**Band gaps of crystals that contain titanium**

We calculate the band gaps of 6 crystals that contain titanium. We use PBE+D2 and run the calculations in Quantum ESPRESSO. The table below shows the results. All structures are first relaxed with PBE. Only then do we compute the values. No calculation gives the mean atomic mass. We take it from the formula.

| crystal | structure | band gap (eV) | mean atomic mass (u) |
|---|---|---|---|
| TiNbCN | R3m | 0.000 | 41.7 |
| TiMoN2 | P-6m2 | 0.000 | 43.0 |
| TiAlCo2 | P4/mmm | 0.000 | 48.2 |
| ZrTiO4 | I-4m2 | 2.215 | 33.8 |
| Ca2ZrTiO6 | P4/mmm | 2.403 | 31.5 |
| Rb3TiF7 | P4/mbm | 3.132 | 39.8 |

Crystals with a larger band gap mostly have a lower mean atomic mass. An exception is Rb3TiF7 against ZrTiO4: Rb3TiF7 has the larger band gap of the two (3.132 eV against 2.215 eV), yet its mean atomic mass of 39.8 u is higher than that of ZrTiO4 (33.8 u).